Values of densities of states near the Fermi level for 9 crystals that contain yttrium. They were calculated in FLEUR MaX-R8.1 with WC. The crystal structures come from an earlier relaxation with PBEsol. Mean atomic mass does not depend on the calculations. The formula fixes it.

\begin{tabular}{lrrr}
\hline
crystal & structure & DOS within 0.2 eV of the Fermi level (states/eV per atom) & mean atomic mass (u) \\
\hline
CaYAsS & P4/mmm & 0.039 & 59.0 \\
YP & rock salt & 0.113 & 59.9 \\
Sr2Y2P2C & P-6m2 & 0.203 & 61.0 \\
GdYSi4 & I-4m2 & 0.475 & 59.7 \\
YPt2 & cubic Laves & 0.562 & 159.7 \\
YAl3 & Fm-3m & 0.588 & 42.5 \\
LuYNi4Si4 & C2/m & 0.605 & 61.1 \\
YFe2Si2 & I4/mmm & 0.920 & 51.4 \\
YZn & CsCl type & 1.162 & 77.1 \\
\hline
\end{tabular}

The mean atomic mass does not follow the density of states near the Fermi level in any clear way in these data. The highest density of states near the Fermi level is that of YZn, at 1.162 states/eV per atom. The lowest density of states near the Fermi level is that of CaYAsS, at 0.039 states/eV per atom.